## Density, net spin moment per atom and volume per atom for a set of crystals that contain cobalt

The table lists the density, net spin moment per atom and volume per atom of 9 crystals that contain cobalt, calculated with PBEsol in VASP. The mean atomic mass is not a calculated result but follows from the formula.

```
crystal       structure  density (g/cm³)  mean atomic mass (u)  net moment per atom (μB)  volume per atom (Å³)
CoRu5             P-3m1           12.132                 94.05                      0.17                12.872
Co3W               Pmmm           13.075                 90.16                      0.53                11.450
FeCo3Cu3W         P-4m2           11.114                 75.89                      0.52                11.339
Co3Ni3Sb2          P4mm           10.096                 74.55                      0.15                12.261
Fe3Co3Ni4Pd2         Cm            9.616                 66.00                      1.35                11.396
FeCo5             P-62m            9.267                 58.42                      1.69                10.468
MnFe2Co3P3         Amm2            7.584                 48.48                      0.79                10.616
MnFe2CoB2          Cmm2            8.036                 41.20                      0.79                 8.513
Fe7CoB4            Cmm2            7.956                 41.09                      1.02                 8.576
```

The volume per atom and the mean atomic mass generally rise together across the table. The tendency does not hold for Co3Ni3Sb2 and Co3W. The volume per atom of Co3Ni3Sb2 is larger, 12.261 Å³ against 11.450 Å³, but its mean atomic mass, 74.55 u, is lower than that of Co3W, 90.16 u.